### Values of effective electron mass and lattice parameter b for crystals of space group P2/m that contain nitrogen

Here 7 crystals of space group P2/m that contain nitrogen are listed with effective electron mass and lattice parameter b. These values were calculated in the unnamed plane-wave code with r2SCAN.

```
crystal       electron mass (mₑ)  b (Å)
Sc4Ga3InN8                  0.17  3.121
Ca3Mg3N4                    0.18  3.762
Mg3Zn3N4                    0.22  3.419
Sc5InN6                     0.32  3.205
Sc4Al3InN8                  0.32  3.078
Sc4Al2GaInN8                0.33  3.097
La4N3F3                     0.66  3.925
```

No clear link between the lattice parameter b and the effective electron mass appears in these data. The effective electron mass ranges from 0.17 mₑ for Sc4Ga3InN8 to 0.66 mₑ for La4N3F3.